# Gap between filled and empty levels and distance to the site's neighbours across point defects in crystals that contain palladium

Below you'll find 6 point defects in crystals that contain palladium with their gap between filled and empty levels and distance to the site's neighbours. These are calculated values. The method was PBE, run in the unnamed code.

```
crystal      crystal structure                      defect  gap between filled and empty levels (eV)  mean distance to neighbours (Å)
Zr4Pd3PtSi4                 Pm  Sc-doped, cell of 24 atoms                                       0.0                           3.0758
Rb4Ni3Pd3S8                 C2  Cr-doped, cell of 36 atoms                                       0.3                           2.3736
K2PdBr4                 P4/mmm  Cl-doped, cell of 28 atoms                                       1.2                           2.3454
PdTe2                     Pa-3                    3.12% Br                                       0.0                           3.0182
ZrPdSn            half-Heusler  Al-doped, cell of 24 atoms                                       0.0                           2.7042
Li2PdO2                   Immm                     6.25% N                                       0.5                           2.0577
```

Similar distance to the site's neighbours doesn't mean similar gap between filled and empty levels here. Cr-doped Rb4Ni3Pd3S8 and Cl-doped K2PdBr4 have 2.3736 Å and 2.3454 Å for the first, and 0.3 eV and 1.2 eV for the second. Crystals with a larger distance to the site's neighbours mostly have a smaller gap between filled and empty levels. It is a tendency, not a strict rule. Cl-doped K2PdBr4 is one case that doesn't fit. Its distance to the site's neighbours of 2.3454 Å is larger than the 2.0577 Å of Li2PdO2 with 6.25% N. Its gap between filled and empty levels of 1.2 eV is larger than the 0.5 eV of Li2PdO2 with 6.25% N.